## Calculated formation energies, crystals of space group P3m1

For 9 crystals of space group P3m1, the formation energies were calculated with PBEsol using Quantum ESPRESSO. The results are tabulated below. The mean atomic mass in the table was not calculated in these runs. It follows from the formula. Not all of these crystals have necessarily been made. Some exist only on paper, and the calculations did not decide the question.

| crystal | mean atomic mass (u) | formation energy (eV/atom) |
|---|---|---|
| RuPbAsP | 103.5 | 0.11 |
| Ni2Pt2SiGe | 101.4 | -0.45 |
| Ta2NbVC2N2 | 69.7 | -0.79 |
| Ga2InAs2N | 69.7 | 0.01 |
| Al2Sb4As3N3 | 67.3 | 0.17 |
| BeSnSeS | 59.7 | -0.52 |
| Ti2NbAs2C | 58.4 | -0.73 |
| HfNb4VN6 | 57.1 | -1.31 |
| MgZn2SeS2 | 49.7 | -0.95 |

Al2Sb4As3N3 came out with the highest formation energy (0.17 eV/atom), while HfNb4VN6 had the lowest formation energy (-1.31 eV/atom). In most cases, a crystal with a higher mean atomic mass also showed a higher formation energy.

Ni2Pt2SiGe and Al2Sb4As3N3 were one exception. Although Ni2Pt2SiGe had the higher mean atomic mass (101.4 u, against 67.3 u for Al2Sb4As3N3), its formation energy of -0.45 eV/atom was lower than the 0.17 eV/atom of Al2Sb4As3N3. Ta2NbVC2N2 and BeSnSeS also went against the trend. Ta2NbVC2N2 had the higher mean atomic mass of the two (69.7 u against 59.7 u), but its formation energy was lower, at -0.79 eV/atom against -0.52 eV/atom for BeSnSeS.